The table below lists the effective hole mass, band gap and effective electron mass of 7 crystals that contain silver, calculated with AM05 in VASP 6.6.1. Before these calculations, all structures had been relaxed with r2SCAN.

| crystal | structure | hole mass (mₑ) | band gap (eV) | electron mass (mₑ) |
|---|---|---|---|---|
| Ag2SiTe3 | Cmc2_1 | 0.50 | 0.447 | 0.08 |
| MgAg2SnS4 | I-42m | 0.36 | 0.604 | 0.15 |
| TlAgTe | Pnma | 0.53 | 0.544 | 0.18 |
| TlAgS | Pnma | 1.03 | 0.398 | 0.33 |
| LiScAg2Cl6 | Fm-3m | 1.38 | 1.588 | 0.35 |
| Ag3PS3 | R3c | 0.59 | 1.196 | 0.45 |
| Ag3AsO3 | R3c | 1.06 | 1.772 | 1.04 |

The band gap ranges from 0.398 eV for TlAgS up to 1.772 eV for Ag3AsO3. As a rule, the band gap and the effective electron mass go up together here, though not in every case. MgAg2SnS4 and TlAgS go against this: MgAg2SnS4 has a band gap of 0.604 eV and TlAgS one of 0.398 eV, but the effective electron mass is 0.15 mₑ for MgAg2SnS4 and 0.33 mₑ for TlAgS, so that of MgAg2SnS4 is smaller.